# Change in volume per atom, distance to the site's neighbours and substitution energy in a set of tin-doped crystals

We calculated the change in volume per atom, distance to the site's neighbours and substitution energy of 9 tin-doped crystals with SevenNet-0 in SevenNet 0.13.0, and the table collects the results.

```json
[
  {"crystal": "LaSc2RuO6", "crystal structure": "R3", "defect": "Sn-doped, cell of 40 atoms", "change in volume (%)": 1.22, "mean distance to neighbours (Å)": 2.13, "substitution energy (eV)": -2.109},
  {"crystal": "Zr2InC", "crystal structure": "P6_3/mmc", "defect": "Sn-doped, cell of 32 atoms", "change in volume (%)": -0.18, "mean distance to neighbours (Å)": 3.27, "substitution energy (eV)": -0.337},
  {"crystal": "K2NaInP2", "crystal structure": "C2/c", "defect": "Sn-doped, cell of 24 atoms", "change in volume (%)": 0.29, "mean distance to neighbours (Å)": 2.65, "substitution energy (eV)": 0.197},
  {"crystal": "Ga3SbAsP", "crystal structure": "P3m1", "defect": "Sn-doped, cell of 24 atoms", "change in volume (%)": -0.35, "mean distance to neighbours (Å)": 2.61, "substitution energy (eV)": 0.412},
  {"crystal": "AlInO3", "crystal structure": "R32", "defect": "Sn-doped, cell of 40 atoms", "change in volume (%)": 0.13, "mean distance to neighbours (Å)": 2.13, "substitution energy (eV)": 0.431},
  {"crystal": "TiTaAl6", "crystal structure": "P4/mmm", "defect": "Sn-doped, cell of 32 atoms", "change in volume (%)": 1.79, "mean distance to neighbours (Å)": 2.92, "substitution energy (eV)": 1.101},
  {"crystal": "Al4GaInAs6", "crystal structure": "C222", "defect": "Sn-doped, cell of 24 atoms", "change in volume (%)": 1.86, "mean distance to neighbours (Å)": 2.63, "substitution energy (eV)": 1.430},
  {"crystal": "AlPt", "crystal structure": "P2_13", "defect": "Sn-doped, cell of 32 atoms", "change in volume (%)": 2.09, "mean distance to neighbours (Å)": 2.82, "substitution energy (eV)": 2.942},
  {"crystal": "Al2SiO5", "crystal structure": "Pnma", "defect": "Sn-doped, cell of 32 atoms", "change in volume (%)": 2.36, "mean distance to neighbours (Å)": 2.03, "substitution energy (eV)": 5.979}
]
```

The change in volume per atom and the substitution energy tend to rise together: a larger change in volume per atom usually means a higher substitution energy. Sn-doped LaSc2RuO6 and Sn-doped Ga3SbAsP go against this tendency: Sn-doped LaSc2RuO6 has the larger change in volume per atom (1.22 % against -0.35 %), yet its substitution energy, -2.109 eV, is lower than that of Sn-doped Ga3SbAsP, 0.412 eV. Among these crystals, Sn-doped LaSc2RuO6 has the lowest substitution energy, -2.109 eV, while that of Sn-doped Al2SiO5 is highest, 5.979 eV. Averaged over the 5 crystals that contain aluminium, the substitution energy is 2.377 eV. For the remaining crystals the mean is -0.459 eV.